### Calculated density of states near the Fermi level and Fermi velocity of crystals that contain ruthenium

Calculations with Elk at the WC level yielded the density of states near the Fermi level and Fermi velocity reported below for 11 crystals that contain ruthenium. The geometries were taken from earlier relaxations performed with PBEsol.

| crystal | DOS within 0.2 eV of the Fermi level (states/eV per atom) | mean Fermi velocity (×10⁵ m/s) |
|---|---|---|
| NbAlRu2 (P4/mmm) | 0.3 | 4.53 |
| Al2CoRu (P4/mmm) | 0.6 | 3.91 |
| Ta2CuRu (I4/mmm) | 0.7 | 4.76 |
| TiNbRu2 (P4/mmm) | 0.8 | 3.49 |
| RuSiGe (half-Heusler) | 0.8 | 4.79 |
| CuRuW2 (I4/mmm) | 0.8 | 3.40 |
| TiAlRu2 (Heusler) | 0.9 | 3.39 |
| NiIrRu2 (Pmm2) | 1.2 | 3.12 |
| HfRuSi (half-Heusler) | 1.3 | 3.06 |
| NiRu2Mo (P-6m2) | 1.3 | 3.11 |
| TaRu (CsCl type) | 1.5 | 3.49 |

The density of states near the Fermi level tends to decrease as the Fermi velocity increases, so that crystals whose Fermi velocity is higher mostly show a lower density of states near the Fermi level. Not all pairs follow the trend. For RuSiGe, the Fermi velocity is higher than for Al2CoRu (4.79 ×10⁵ m/s against 3.91 ×10⁵ m/s), while the density of states near the Fermi level of RuSiGe (0.8 states/eV per atom) is higher than that of Al2CoRu (0.6 states/eV per atom). Among the crystals in the table, TaRu has the highest density of states near the Fermi level (1.5 states/eV per atom), whereas NbAlRu2 has the lowest (0.3 states/eV per atom). Averaged over the 3 crystals that contain aluminium, the density of states near the Fermi level is 0.6 states/eV per atom, compared with 1.1 states/eV per atom for the others.